For 13 crystals of three elements, the following table gives the minimum direct gaps as calculated with G0W0@PBE in VASP. For the geometry, we relied on structures that had already been relaxed with LDA. The mean atomic mass is included for reference and follows from the formula alone.

```json
[
  {"crystal": "Tl2TeCl6 (Fm-3m)", "minimum direct gap (eV)": 3.642, "mean atomic mass (u)": 83.23},
  {"crystal": "In3AsP2 (P3m1)", "minimum direct gap (eV)": 0.837, "mean atomic mass (u)": 80.22},
  {"crystal": "Mg4Te3Se (P3m1)", "minimum direct gap (eV)": 3.347, "mean atomic mass (u)": 69.87},
  {"crystal": "LaAgO2 (R-3m)", "minimum direct gap (eV)": 3.973, "mean atomic mass (u)": 69.69},
  {"crystal": "Cs2SnCl6 (Fm-3m)", "minimum direct gap (eV)": 4.909, "mean atomic mass (u)": 66.36},
  {"crystal": "LaClO (P4/nmm)", "minimum direct gap (eV)": 6.516, "mean atomic mass (u)": 63.45},
  {"crystal": "NaTlF4 (R-3m)", "minimum direct gap (eV)": 5.975, "mean atomic mass (u)": 50.56},
  {"crystal": "K2SnCl6 (Fm-3m)", "minimum direct gap (eV)": 4.679, "mean atomic mass (u)": 45.51},
  {"crystal": "CaSnO3 (P4mm)", "minimum direct gap (eV)": 4.384, "mean atomic mass (u)": 41.36},
  {"crystal": "AlInO3 (R3c)", "minimum direct gap (eV)": 4.399, "mean atomic mass (u)": 37.96},
  {"crystal": "SrAs2O6 (P-31m)", "minimum direct gap (eV)": 6.494, "mean atomic mass (u)": 37.05},
  {"crystal": "CaZrO3 (P3m1)", "minimum direct gap (eV)": 5.399, "mean atomic mass (u)": 35.86},
  {"crystal": "NaYF4 (R-3m)", "minimum direct gap (eV)": 10.570, "mean atomic mass (u)": 31.31}
]
```

Looking down the minimum direct gap column, the largest value belongs to NaYF4 (10.570 eV) and the smallest to In3AsP2 (0.837 eV). The minimum direct gap and the mean atomic mass mostly pull in opposite directions here: a larger minimum direct gap usually comes with a lower mean atomic mass.

Not every crystal fits, though. LaClO has a larger minimum direct gap than AlInO3 (6.516 eV against 4.399 eV), yet a higher mean atomic mass (63.45 u against 37.96 u). The minimum direct gap of LaClO, 6.516 eV, is very close to that of SrAs2O6, 6.494 eV. Their mean atomic mass is not: 63.45 u for LaClO and 37.05 u for SrAs2O6.